For 6 sheets that contain tellurium, the in-plane Young's modulus, band gap and mean nearest-neighbour distance given below were calculated with rev-vdW-DF2 using CP2K 2026.2.

| crystal | in-plane Young's modulus (N/m) | band gap (eV) | mean nearest-neighbour distance (Å) |
|---|---|---|---|
| MoTeS | 102.3 | 1.0 | 2.5403 |
| GeSb2Te3Se | 75.1 | 0.7 | 2.9596 |
| GeBi2Te3Se | 67.1 | 0.6 | 3.0102 |
| Sc2GeTe3Se | 88.4 | 0.0 | 2.8124 |
| ReTeS | 86.8 | 0.0 | 2.5220 |
| NbWTe4 | 68.8 | 0.0 | 2.7712 |

Knowing the band gap of a crystal in this table says little about its in-plane Young's modulus.